### Computed degree of spin polarisation near the Fermi level, Fermi velocity and net spin moment per atom for crystals with the Heusler structure

Listed here are the degree of spin polarisation near the Fermi level, Fermi velocity and net spin moment per atom of 14 crystals with the Heusler structure. Each value was computed with LDA in FLEUR MaX-R8.1. The structures were relaxed with PBEsol before these calculations.

| crystal | degree of spin polarisation (%) | mean Fermi velocity (×10⁵ m/s) | net moment per atom (μB) |
|---|---|---|---|
| MnAg2Si | 30 | 6.02 | 0.98 |
| MnCo2Si | 59 | 4.23 | 1.25 |
| MnCu2Sb | 52 | 4.07 | 0.92 |
| MnRh2Sn | 6 | 3.77 | 1.14 |
| MnNi2Si | 29 | 3.66 | 0.87 |
| MnRh2Si | 10 | 3.46 | 1.12 |
| MnGa2Si | 63 | 3.27 | 0.78 |
| TiMnCo2 | 24 | 2.57 | 1.20 |
| VGaPt2 | 41 | 2.52 | 0.37 |
| CrAlRu2 | 76 | 1.99 | 0.23 |
| ZnFe2Ru | 30 | 1.74 | 1.36 |
| CdFe2Ru | 56 | 1.63 | 1.53 |
| TbInAu2 | 82 | 1.50 | 1.48 |
| LaCeMg2 | 66 | 0.94 | 0.23 |

In this table, the degree of spin polarisation near the Fermi level does not clearly track the net spin moment per atom.